Degree of spin polarisation near the Fermi level and maximum atomic spin moment in crystals that contain manganese

I calculated the degree of spin polarisation near the Fermi level and maximum atomic spin moment of 14 crystals that contain manganese with WC, using FLEUR, and the table lists the results. Before these calculations I relaxed the crystal structures with a different method, r2SCAN. Mean atomic masses are taken from the formula of each crystal. They are not calculated results.

| crystal | structure | degree of spin polarisation (%) | max. spin moment of an atom (μB) | mean atomic mass (u) |
|---|---|---|---|---|
| MnAu3 | Cu3Au type | 42 | 4.12 | 161.5 |
| MnPd | CsCl type | 52 | 3.96 | 80.7 |
| Mn2Sb | P4/nmm | 18 | 3.68 | 77.2 |
| MnCu2Sn | Cmcm | 26 | 3.43 | 75.2 |
| MnIr | Cmmm | 13 | 3.22 | 123.6 |
| MnIn2 | P4/mmm | 24 | 2.97 | 94.9 |
| Mn4Ga5Ni | P4/mmm | 22 | 2.61 | 62.7 |
| Mn4Al5Ni | P4/mmm | 30 | 2.41 | 41.3 |
| Mn5Al4Ga | P4/mmm | 53 | 2.19 | 45.2 |
| MnB2 | P6/mmm | 6 | 2.00 | 25.5 |
| LuMn2Si2 | I4/mmm | 5 | 1.88 | 68.2 |
| MnFe | CsCl type | 49 | 1.81 | 55.4 |
| MnGa2 | P4/mmm | 3 | 1.64 | 64.8 |
| Mn3Si | Pm-3n | 41 | 0.68 | 48.2 |

In this table the degree of spin polarisation near the Fermi level and the maximum atomic spin moment show no clear relation. The degree of spin polarisation near the Fermi level hardly differs between MnPd (52 %) and Mn5Al4Ga (53 %), yet the maximum atomic spin moment does: 3.96 μB against 2.19 μB.